The table lists distance to the site's neighbours and change in volume per atom for 11 point defects in crystals that contain selenium, all calculated with PET-OMat-S+D3(BJ) in UPET.

```
crystal      crystal structure                                              defect  mean distance to neighbours (Å)  change in volume (%)
Sn3SeS5                   P3m1                                              20% Sb                           3.0903                   4.1
BiSb3Te4Se2                R3m                                            16.7% Sn                           3.0524                  -0.7
HfSeS                       Cm                                            16.7% Sb                           2.8764                   0.1
GeSn4Se5S5                P3m1                                            8.33% Bi                           2.8209                   0.5
TiSe5                     Cmcm                                              10% Te                           2.7229                   2.1
GaSe                       R3m  12.5% Br, −1.5% biaxial strain in the (0001) plane                           2.6366                   0.7
WMo2Se3S3                   Cm                                             16.7% P                           2.4529                  -0.6
MoTeSe                     R3m                           P-doped, cell of 48 atoms                           2.4523                  -0.7
MgZnSe2                   P3m1                                            5.56% Ga                           2.4400                  -0.4
Se                      P3_221                                             11.1% P                           2.2972                  -6.0
Zn4Te2SeS                 P3m1                           B-doped, cell of 32 atoms                           2.2339                  -2.2
```

On the whole, distance to the site's neighbours and change in volume per atom rise together. Where the distance to the site's neighbours is larger, the change in volume per atom is mostly larger too. Compared with GaSe with 12.5% Br, BiSb3Te4Se2 with 16.7% Sn has a larger distance to the site's neighbours, 3.0524 Å against 2.6366 Å, and nevertheless a smaller change in volume per atom, -0.7 % against 0.7 %. At the top of the range sits Sn3SeS5 with 20% Sb, with a distance to the site's neighbours of 3.0903 Å. B-doped Zn4Te2SeS is at the bottom with 2.2339 Å.